## Crystals of space group R32: computed minimum optical phonon frequency and mean nearest-neighbour distance

The table below lists minimum optical phonon frequency and mean nearest-neighbour distance for 6 crystals of space group R32, all calculated with SevenNet-0 in SevenNet.

```
crystal      min. optical phonon at Γ (cm⁻¹)  mean nearest-neighbour distance (Å)
KLiNb2O6                              −216.5                                 2.11
SrAl2SnO6                             −214.0                                 1.98
LaAl2BiO6                             −104.7                                 2.03
Ba3SiGe2Sn3                            −45.2                                 3.05
Sr3YSi8                                 15.2                                 2.63
Ti3Nb3Bi2                               65.8                                 2.75
```

For mean nearest-neighbour distance, the range runs from 1.98 Å for SrAl2SnO6 up to 3.05 Å for Ba3SiGe2Sn3. In most cases a higher minimum optical phonon frequency goes along with a larger mean nearest-neighbour distance. The trend breaks for SrAl2SnO6 and KLiNb2O6. With −214.0 cm⁻¹ against −216.5 cm⁻¹, the minimum optical phonon frequency of SrAl2SnO6 is higher, while its mean nearest-neighbour distance of 1.98 Å is smaller than the 2.11 Å of KLiNb2O6.

A quick note on the table: negative frequencies stand for imaginary ones. An imaginary frequency means the structure is not stable in this form. Calculations like these do not tell us whether every one of these crystals can actually be made, and some exist only on paper.